### Values of mean nearest-neighbour distance and band gap for a set of crystals of space group Fm-3m that contain silver

This table lists the mean nearest-neighbour distance and band gap of 9 crystals of space group Fm-3m that contain silver. All values were calculated with revTPSS in VASP.

```json
[
  {"crystal": "Li3Ag", "mean nearest-neighbour distance (Å)": 2.78, "band gap (eV)": 0.000},
  {"crystal": "InAg7", "mean nearest-neighbour distance (Å)": 2.90, "band gap (eV)": 0.000},
  {"crystal": "Cs2AlAgH6", "mean nearest-neighbour distance (Å)": 2.10, "band gap (eV)": 0.329},
  {"crystal": "Cs2InAgBr6", "mean nearest-neighbour distance (Å)": 2.96, "band gap (eV)": 0.343},
  {"crystal": "Cs2AgAsBr6", "mean nearest-neighbour distance (Å)": 2.93, "band gap (eV)": 0.816},
  {"crystal": "Cs2AgBiBr6", "mean nearest-neighbour distance (Å)": 3.06, "band gap (eV)": 1.401},
  {"crystal": "Cs2YAgI6", "mean nearest-neighbour distance (Å)": 3.26, "band gap (eV)": 2.755},
  {"crystal": "Cs2YAgF6", "mean nearest-neighbour distance (Å)": 2.43, "band gap (eV)": 3.369},
  {"crystal": "Cs2YAgCl6", "mean nearest-neighbour distance (Å)": 2.88, "band gap (eV)": 3.942}
]
```

In this table, knowing the band gap of a crystal tells you little about its mean nearest-neighbour distance. The two are not clearly linked. Compare two groups. Group one: the 3 crystals that contain yttrium, with a mean band gap of 3.355 eV. Group two: the rest, with 0.481 eV.